The table below lists the band gaps of 12 crystals of space group Cm, as calculated with r2SCAN in GPAW 26.7.0. The calculations were performed on structures that had been relaxed beforehand with PBEsol. Unlike the other columns, the mean atomic mass derives from the chemical formula alone.

```
crystal	band gap (eV)	mean atomic mass (u)
Ga3SbAsP	0.88	73
Al3InO6	2.09	29
WMoSi3Ge	0.00	73
Al4Ga2As5P	1.50	54
Ta2As3P	0.00	103
In7As3P4	0.63	82
Al4B2As5P	0.51	45
Ga7As3P4	1.70	60
Ga6PN5	1.49	43
Al7As3P4	1.78	38
Ba3CdSiGe4	0.00	94
Zn3Cd3Te2Se3S	1.46	88
```

The mean atomic mass tends to decrease as the band gap increases. Crystals whose band gap is larger mostly show a lower mean atomic mass. The tendency is not followed by Zn3Cd3Te2Se3S and Al4B2As5P. Here Zn3Cd3Te2Se3S has the larger band gap, 1.46 eV compared with 0.51 eV, while its mean atomic mass of 88 u is higher than the value of 45 u for Al4B2As5P. A second exception is given by Ga7As3P4 and Ga6PN5. Of the two, the larger band gap belongs to Ga7As3P4 (1.70 eV, against 1.49 eV for Ga6PN5), while its mean atomic mass of 60 u is nonetheless higher than the 43 u of Ga6PN5. Going down the group for the one changing element, the band gap decreases consistently: Al7As3P4 1.78 eV, Ga7As3P4 1.70 eV, In7As3P4 0.63 eV.